Let's start with the table. It has 12 crystals that contain oxygen, and the elastic constant C13, maximum zone-centre phonon frequency without LO shift and shear modulus for each come from calculations with rigid-ion Morse in LAMMPS.

```
crystal,C13 (GPa),"max. phonon at Γ, no LO shift (cm⁻¹)",shear modulus (GPa)
TiSiO4 (R-3m),75,1113.29,35
ZrO2 (rutile),183,929.10,115
Mg2GeO4 (P-3m1),62,882.57,48
CaZnFe4O8 (R3m),130,829.42,63
LiScO2 (P4_12_12),67,804.52,17
ZrNiO3 (R-3),99,789.13,65
CaZnSn2O6 (R3),72,744.34,62
Sr2TiO4 (I4/mmm),85,690.93,58
Mg3ZnO4 (P4/mmm),109,668.19,103
Mn3Co2O5 (R-3m),82,636.27,81
Ca2MgO3 (P-3m1),93,625.63,64
Ba4CaO5 (I4/m),21,413.01,33
```

Knowing the elastic constant C13 of a crystal in this table doesn't really tell you much about its maximum zone-centre phonon frequency without LO shift. Among these crystals, TiSiO4 has the highest maximum zone-centre phonon frequency without LO shift, 1113.29 cm⁻¹, while Ba4CaO5 has the lowest, 413.01 cm⁻¹.